This table contains 6 crystals that contain cobalt together with their net spin moment per atom and density of states at the Fermi level, each calculated with PBE as implemented in the unnamed plane-wave code.

| crystal | structure | net moment per atom (μB) | DOS at the Fermi level (states/eV per atom) |
|---|---|---|---|
| Fe3Co2Pt | Cmmm | 2.058 | 0.96 |
| Fe2Co2Ni | I4mm | 1.786 | 0.84 |
| Fe5Co2Pt3 | P4/mmm | 1.887 | 0.78 |
| FeCoNi2 | P4/mmm | 1.406 | 0.76 |
| Mn3Co3SbAsP | P-6 | 1.064 | 0.56 |
| Mn3CoTe4 | C2/m | 0.348 | 0.52 |

In general, the net spin moment per atom is larger where the density of states at the Fermi level is higher. Fe2Co2Ni and Fe5Co2Pt3 do not follow this trend. Fe2Co2Ni has the higher density of states at the Fermi level (0.84 states/eV per atom against 0.78 states/eV per atom), but its net spin moment per atom is smaller (1.786 μB against 1.887 μB). With 2.058 μB, the net spin moment per atom of Fe3Co2Pt is the largest in the set. With 0.348 μB, that of Mn3CoTe4 is the smallest.